The table below gives the change in volume per atom and maximum gap near the Fermi level for 12 point defects in crystals that contain oxygen, all of them calculated with PBE in VASP.

```
crystal   crystal structure                      defect  change in volume (%)  max. gap near the Fermi level (eV)
BiFeO3                  R3c  Sn-doped, cell of 30 atoms                  -1.1                                 0.5
WO3                  P6/mmm                    16.7% Ta                   1.5                                 0.7
BaMgMnO3               Imm2  Li-doped, cell of 36 atoms                  -1.1                                 1.0
WMoO6                  Amm2  Nb-doped, cell of 32 atoms                   0.4                                 1.4
SiGeO4                   C2   P-doped, cell of 36 atoms                   2.3                                 1.6
SrTiO3     cubic perovskite  Pb-doped, cell of 35 atoms                   0.3                                 1.8
SiGe3O8                C2/m                    11.1% Ga                   0.8                                 2.0
VBi2AsO8                I-4  Cd-doped, cell of 24 atoms                  -2.4                                 2.3
MgO             zinc blende  In-doped, cell of 32 atoms                   2.9                                 2.7
ZrHfO4                P-4m2                       25% F                   9.7                                 3.5
LaAlO3               I4/mcm  Ge-doped, cell of 40 atoms                   0.8                                 3.6
YAlO3                  Imma  Sc-doped, cell of 40 atoms                  -0.6                                 4.1
```

In this set, the change in volume per atom is largest for ZrHfO4 with 25% F and smallest for Cd-doped VBi2AsO8, at 9.7 % and -2.4 % respectively. I see no systematic connection between the change in volume per atom and the maximum gap near the Fermi level in these data.